### Log entry: minimum optical phonon frequency, density and maximum zone-centre phonon frequency without LO shift of crystals that contain iron

The table holds 13 crystals that contain iron with their minimum optical phonon frequency, density and maximum zone-centre phonon frequency without LO shift, all calculated with PBEsol using GPAW.

```
crystal       structure  min. optical phonon at Γ (cm⁻¹)  density (g/cm³)  max. phonon at Γ, no LO shift (cm⁻¹)
GaFe3C            Pm-3m                            152.4            7.945                                 697.2
FePd3        Cu3Au type                            136.3           11.067                                 226.0
CrFe3             P-6m2                            123.9            8.859                                 296.7
Fe4Si3Ge             R3                            176.9            7.085                                 463.2
Fe3Ni        Cu3Au type                            222.5            8.752                                 325.0
Fe3Pb             Fm-3m                            155.4           11.269                                 227.6
AlFe3C            Pm-3m                            170.2            6.617                                 711.4
ScFeBi2O6            R3                             82.9            7.878                                 642.7
Fe3RuSi4             R3                            188.4            6.935                                 476.8
FeTe2              Pnnm                            114.8            8.476                                 280.4
FeF2             rutile                             61.9            4.389                                 482.0
TiFe2Sn         Heusler                            236.2            8.696                                 272.6
VFeP       half-Heusler                            306.4            6.150                                 377.6
```

I get the lowest density for FeF2 (4.389 g/cm³) and the highest density for Fe3Pb (11.269 g/cm³). Crystals with a higher maximum zone-centre phonon frequency without LO shift mostly have a lower density, though not in every case. I note GaFe3C as an exception. Against VFeP, it has the higher maximum zone-centre phonon frequency without LO shift (697.2 cm⁻¹ against 377.6 cm⁻¹), while its density is higher (7.945 g/cm³ against 6.150 g/cm³).